We report the calculated density of states near the Fermi level and maximum atomic spin moment of 9 point defects in crystals that contain manganese. All values come from PBEsol runs in Quantum ESPRESSO.

```
crystal     crystal structure                               defect  DOS within 0.4 eV of the Fermi level (states/eV per atom)  max. spin moment of an atom (μB)
NbMnSi                  P-62m                             16.7% Ga                                                        0.8                              0.56
MnFe                CsCl type                             6.25% Ni                                                        1.4                              1.87
CaMnSi                 P4/nmm  Si-on-Mn antisite, cell of 24 atoms                                                        0.7                              1.95
MnZn                CsCl type                               25% Ni                                                        0.6                              2.71
MnCo                CsCl type           Pt-doped, cell of 32 atoms                                                        0.9                              2.71
LiMnAs                 P4/nmm  As-on-Mn antisite, cell of 24 atoms                                                        0.3                              3.33
Li2MnFeO4                Pmm2                               25% Mg                                                        0.4                              3.51
Mn2CuAgSb2              P-4m2           Te-doped, cell of 24 atoms                                                        0.6                              3.64
Mn2NiAuSb2                R3m  Sb-on-Au antisite, cell of 24 atoms                                                        0.5                              3.69
```

In most cases, the density of states near the Fermi level is lower where the maximum atomic spin moment is larger. Te-doped Mn2CuAgSb2 departs from this trend: its maximum atomic spin moment of 3.64 μB exceeds the 3.33 μB of the As-on-Mn antisite in LiMnAs, yet its density of states near the Fermi level of 0.6 states/eV per atom is higher than the 0.3 states/eV per atom of the As-on-Mn antisite in LiMnAs. With 1.4 states/eV per atom, MnFe with 6.25% Ni shows the highest density of states near the Fermi level. The As-on-Mn antisite in LiMnAs shows the lowest, with 0.3 states/eV per atom.